# Computed ionisation energy, electron affinity and net spin moment per atom for films that contain fluorine

Calculations with PBEsol in VASP 6.6.1 gave the ionisation energy, electron affinity and net spin moment per atom of 10 films that contain fluorine, which are collected in the table below.

```
crystal            crystal structure    film  ionisation energy (eV)  electron affinity (eV)  net moment per atom (μB)
MnF2(001)                     rutile   8.3 Å                     4.2                     2.9                      1.67
MnZnCl2F2(100)                  Cmmm   6.8 Å                     6.3                     5.1                      0.83
Ba2Mn2Se2OF2(100)             I4/mmm   4.2 Å                     4.1                     3.6                      1.11
AlFeF5(100)                     Immm   7.2 Å                     4.7                     4.6                      0.57
K2MnF4(001)                   I4/mmm   6.6 Å                     2.0                     1.1                      0.71
Li2CrF6(100)                P4_2/mnm   4.6 Å                     7.6                     7.5                      0.22
BaNiF4(010)                   Cmc2_1  21.6 Å                     5.8                     5.2                      0.33
Cs2NaFeF6(110)                 Fm-3m   9.2 Å                     5.8                     5.0                      0.50
CoF2(100)                     rutile   9.2 Å                     5.9                     5.7                      1.00
NaCoF4(010)                     Cmmm   7.1 Å                     7.5                     7.2                      0.67
```

Of the crystals in the table, Li2CrF6(100) had the highest ionisation energy, at 7.6 eV, and K2MnF4(001) the lowest, at 2.0 eV. The ionisation energy and the electron affinity generally rose together: a higher ionisation energy mostly went with a larger electron affinity. One exception was MnF2(001), whose ionisation energy of 4.2 eV was higher than the 4.1 eV of Ba2Mn2Se2OF2(100), while its electron affinity, 2.9 eV, was smaller than that of Ba2Mn2Se2OF2(100), 3.6 eV.